# Density of states near the Fermi level and Fermi velocity of crystals of two elements

The table below lists the density of states near the Fermi level and Fermi velocity of 16 crystals of two elements, as calculated with r2SCAN in GPAW. Structural relaxation was carried out beforehand, with PBE. The mean atomic mass follows from the formula and is therefore not a calculated result.

```
crystal     structure  mean atomic mass (u)  DOS within 0.2 eV of the Fermi level (states/eV per atom)  mean Fermi velocity (×10⁵ m/s)
ZnPt           P4/mmm                 130.2                                                       0.22                           11.51
ZnTe        NiAs type                  96.5                                                       0.24                            4.97
HfN         NiAs type                  96.2                                                       0.26                            5.28
HfSi        NiAs type                 103.3                                                       0.27                            5.75
Hg2Pt    antifluorite                 198.8                                                       0.32                           11.20
InP         NiAs type                  72.9                                                       0.32                            6.31
NbC         rock salt                  52.5                                                       0.36                            8.42
CuSe         P4_2/mmc                  71.3                                                       0.36                            7.20
Ga2Pt    antifluorite                 111.5                                                       0.37                           10.95
MgAl             R-3m                  25.6                                                       0.38                           12.42
In3Ag           P-6m2                 113.1                                                       0.42                           10.33
ZrAs        NiAs type                  83.1                                                       0.54                            4.60
Si2Sn    antifluorite                  58.3                                                       0.55                           11.57
HgTe        rock salt                 164.1                                                       0.59                            7.25
FePt           P4/mmm                 125.5                                                       0.60                            5.57
Fe3Pd           P-6m2                  68.5                                                       1.04                            2.66
```

For this set, the density of states near the Fermi level and the Fermi velocity appear to be unrelated. The Fermi velocity is highest for MgAl, at 12.42 ×10⁵ m/s, and lowest for Fe3Pd, at 2.66 ×10⁵ m/s. ZrAs and Si2Sn have nearly the same density of states near the Fermi level (0.54 states/eV per atom and 0.55 states/eV per atom) but clearly different Fermi velocities: 4.60 ×10⁵ m/s and 11.57 ×10⁵ m/s.